Listed here are 8 films with (10-10) faces, each with its ionisation energy and band gap as calculated in VASP at the r2SCAN level. The crystal structures used here had been relaxed beforehand with PBE.

| crystal | crystal structure | film | ionisation energy (eV) | band gap (eV) |
|---|---|---|---|---|
| PbS(10-10) | P6_3mc | 14.2 Å | 4.988 | 0.9 |
| Al2GaB3P3N3(10-10) | P31m | 14.3 Å | 5.024 | 1.6 |
| CdSe(10-10) | wurtzite | 15.2 Å | 5.991 | 1.4 |
| ZnO(10-10) | wurtzite | 5.7 Å | 6.063 | 1.7 |
| MgTe(10-10) | P6_3mc | 12.0 Å | 5.838 | 2.4 |
| YAl2N3(10-10) | P-3m1 | 13.4 Å | 2.243 | 0.6 |
| BP(10-10) | wurtzite | 11.1 Å | 5.184 | 0.8 |
| HfTa2O6(10-10) | P-3m1 | 6.3 Å | 4.989 | 0.2 |

- There is a general tendency for the ionisation energy to be higher in crystals whose band gap is larger, with some exceptions.
- PbS(10-10) and BP(10-10) break the pattern: PbS(10-10) has the larger band gap of the two (0.9 eV versus 0.8 eV), and still its ionisation energy (4.988 eV) is lower than that of BP(10-10) (5.184 eV).
- The highest ionisation energy in the table belongs to ZnO(10-10) (6.063 eV), and the lowest to YAl2N3(10-10) (2.243 eV).